Here you will find 6 films with (110) faces together with their work function and density of states near the Fermi level. Every value comes from a PBEsol calculation run in Quantum ESPRESSO 7.5. We started from structures that had been relaxed with LDA.

\begin{tabular}{lrrrr}
\hline
crystal & crystal structure & film & work function (eV) & DOS within 0.2 eV of the Fermi level (states/eV per atom) \\
\hline
Ti2IrRu(110) & – & 9 Å, Ir at the surface & 4.6 & 0.532 \\
Al2CuAg(110) & – & 8 Å, Ag at the surface & 4.4 & 0.372 \\
Hf2Cu(110) & I4/mmm & 11.0 Å & 4.1 & 0.910 \\
LaMgSi(110) & I4\_1md & 7.7 Å & 3.4 & 0.665 \\
VN(110) & zinc blende & 10.8 Å & 4.5 & 0.795 \\
TiRu(110) & – & 9 Å, Ru at the surface & 4.7 & 0.693 \\
\hline
\end{tabular}

The work function does not follow the density of states near the Fermi level in any obvious pattern within this set.